## A table of density and volume per atom for elemental crystals

We begin with a table of 16 elemental crystals and their density and volume per atom. The values come from calculations with PBEsol+D3(BJ), carried out in the unnamed code.

```
crystal       density (g/cm³)  volume per atom (Å³)
Zn (bcc)                  8.1                  13.4
Hg (hcp)                 15.3                  21.8
Cu (hcp)                  9.8                  10.8
C (Fmmm)                  2.3                   8.7
C (C2/m)                  2.2                   8.9
Cs (I4/mmm)               2.2                  99.3
Al (I4mm)                 2.9                  15.6
Nb (bcc)                  9.1                  16.9
Pt (fcc)                 22.1                  14.6
Os (hcp)                 23.1                  13.7
Se (diamond)              4.4                  29.5
Rh (hcp)                 12.9                  13.3
Sn (diamond)              5.8                  33.9
I (I4/mmm)                6.2                  33.8
Ni (fcc)                  9.7                  10.1
Ag (fcc)                 11.3                  15.9
```

Knowing the volume per atom of a crystal here tells us little about its density. Recall that density equals mean atomic mass over volume per atom. Taking the mass in u and the volume in Å³, a factor of 1.6605 turns this ratio into g/cm³. The volume per atom is almost the same for Al and Ag, at 15.6 Å³ and 15.9 Å³. Their densities, 2.9 g/cm³ and 11.3 g/cm³, differ clearly.